All 14 crystals that contain beryllium in the table were run through UPET 0.3.1 with PET-OMat-S to obtain their volume per atom and c-axis lattice thermal conductivity at 300 K.

```json
[
  {"crystal": "BeO", "structure": "wurtzite", "volume per atom (Å³)": 7.063, "c-axis lattice thermal conductivity at 300 K (W/(m K))": 296.4},
  {"crystal": "LiBeP", "structure": "P4/nmm", "volume per atom (Å³)": 12.998, "c-axis lattice thermal conductivity at 300 K (W/(m K))": 4.8},
  {"crystal": "BeS", "structure": "wurtzite", "volume per atom (Å³)": 14.533, "c-axis lattice thermal conductivity at 300 K (W/(m K))": 116.0},
  {"crystal": "CaBe2P2", "structure": "P-3m1", "volume per atom (Å³)": 16.064, "c-axis lattice thermal conductivity at 300 K (W/(m K))": 16.1},
  {"crystal": "LiBeSb", "structure": "P6_3mc", "volume per atom (Å³)": 17.032, "c-axis lattice thermal conductivity at 300 K (W/(m K))": 13.3},
  {"crystal": "ZnBeS2", "structure": "P6_3mc", "volume per atom (Å³)": 17.304, "c-axis lattice thermal conductivity at 300 K (W/(m K))": 18.1},
  {"crystal": "Zn2BeSeS2", "structure": "P3m1", "volume per atom (Å³)": 19.359, "c-axis lattice thermal conductivity at 300 K (W/(m K))": 6.2},
  {"crystal": "LiBePS4", "structure": "I-4", "volume per atom (Å³)": 19.493, "c-axis lattice thermal conductivity at 300 K (W/(m K))": 7.3},
  {"crystal": "BeCdSeS", "structure": "P3m1", "volume per atom (Å³)": 21.534, "c-axis lattice thermal conductivity at 300 K (W/(m K))": 9.6},
  {"crystal": "BeTe", "structure": "wurtzite", "volume per atom (Å³)": 22.738, "c-axis lattice thermal conductivity at 300 K (W/(m K))": 58.1},
  {"crystal": "BeCd2Te2Se", "structure": "I-4m2", "volume per atom (Å³)": 29.319, "c-axis lattice thermal conductivity at 300 K (W/(m K))": 4.8},
  {"crystal": "BeCd5Te4Se2", "structure": "P3m1", "volume per atom (Å³)": 31.835, "c-axis lattice thermal conductivity at 300 K (W/(m K))": 2.3},
  {"crystal": "K4BeP2", "structure": "R-3m", "volume per atom (Å³)": 32.708, "c-axis lattice thermal conductivity at 300 K (W/(m K))": 1.2},
  {"crystal": "K4BeAs2", "structure": "R-3m", "volume per atom (Å³)": 35.140, "c-axis lattice thermal conductivity at 300 K (W/(m K))": 0.9}
]
```

Set side by side, c-axis lattice thermal conductivity at 300 K and volume per atom mostly run against each other, a higher c-axis lattice thermal conductivity at 300 K going with a smaller volume per atom. Not every pair follows the tendency. The c-axis lattice thermal conductivity at 300 K of BeTe is higher than that of LiBeP (58.1 W/(m K) versus 4.8 W/(m K)), while its volume per atom of 22.738 Å³ is larger than the 12.998 Å³ of LiBeP. At the top of the range sits BeO, with a c-axis lattice thermal conductivity at 300 K of 296.4 W/(m K). K4BeAs2 is at the bottom with 0.9 W/(m K).